The following table gives calculated density and volume per atom for 9 crystals that contain aluminium. The calculations used revPBE and were carried out in VASP.

| crystal | structure | density (g/cm³) | volume per atom (Å³) |
|---|---|---|---|
| AlP | CsCl type | 3.1 | 15.32 |
| AlN | wurtzite | 3.2 | 10.76 |
| AlNi3 | Cu3Au type | 7.3 | 11.57 |
| TiAl | WC type | 3.7 | 17.00 |
| AlNi | CsCl type | 5.8 | 12.31 |
| Al2Au | antifluorite | 7.4 | 18.76 |
| TiAl | CsCl type | 3.8 | 16.46 |
| ScAl3 | Cu3Au type | 3.0 | 17.60 |
| AlHg | zinc blende | 6.3 | 29.82 |

The highest density in the table belongs to Al2Au, and the lowest density belongs to ScAl3. In this table, volume per atom and density show no clear relation to each other. Dividing the mean atomic mass (in u) by the volume per atom (in Å³) and multiplying by 1.6605 gives the density in g/cm³.